**Calculated shear modulus and mean nearest-neighbour distance of crystals of four elements**

For 10 crystals of four elements, I calculated the shear modulus and mean nearest-neighbour distance with GFN1-xTB as implemented in tblite 0.8.0. The results are collected in the following table.

<table>
<tr><th>crystal</th><th>structure</th><th>shear modulus (GPa)</th><th>mean nearest-neighbour distance (Å)</th></tr>
<tr><td>CuAg3Br2Cl2</td><td>R-3m</td><td>12</td><td>2.761</td></tr>
<tr><td>Si4Ge6SnPb</td><td>P1</td><td>32</td><td>2.481</td></tr>
<tr><td>AlGa8InAs10</td><td>P-4</td><td>26</td><td>2.478</td></tr>
<tr><td>TaW2MoS8</td><td>P-6m2</td><td>29</td><td>2.433</td></tr>
<tr><td>Al2Ga2As3P</td><td>Amm2</td><td>31</td><td>2.412</td></tr>
<tr><td>Al8GaInP10</td><td>Cm</td><td>35</td><td>2.409</td></tr>
<tr><td>Al2Ga2AsP3</td><td>Pmm2</td><td>35</td><td>2.404</td></tr>
<tr><td>Si10GeSn4C</td><td>Pm</td><td>30</td><td>2.329</td></tr>
<tr><td>AlB3P2N2</td><td>R3m</td><td>96</td><td>1.821</td></tr>
<tr><td>GaB3P2N2</td><td>Cm</td><td>80</td><td>1.769</td></tr>
</table>

Looking at the mean nearest-neighbour distances and shear moduli together, a larger mean nearest-neighbour distance is mostly accompanied by a lower shear modulus. This does not hold for Si4Ge6SnPb and TaW2MoS8. Although the mean nearest-neighbour distance of Si4Ge6SnPb is larger (2.481 Å compared with 2.433 Å), its shear modulus of 32 GPa is higher than the 29 GPa of TaW2MoS8. Likewise, Al8GaInP10 does not follow the trend when compared with Si10GeSn4C. With a mean nearest-neighbour distance of 2.409 Å, Al8GaInP10 exceeds the 2.329 Å of Si10GeSn4C, while its shear modulus (35 GPa) is higher than the 30 GPa found for Si10GeSn4C. I obtain the largest mean nearest-neighbour distance for CuAg3Br2Cl2, with 2.761 Å, and the smallest for GaB3P2N2, with 1.769 Å.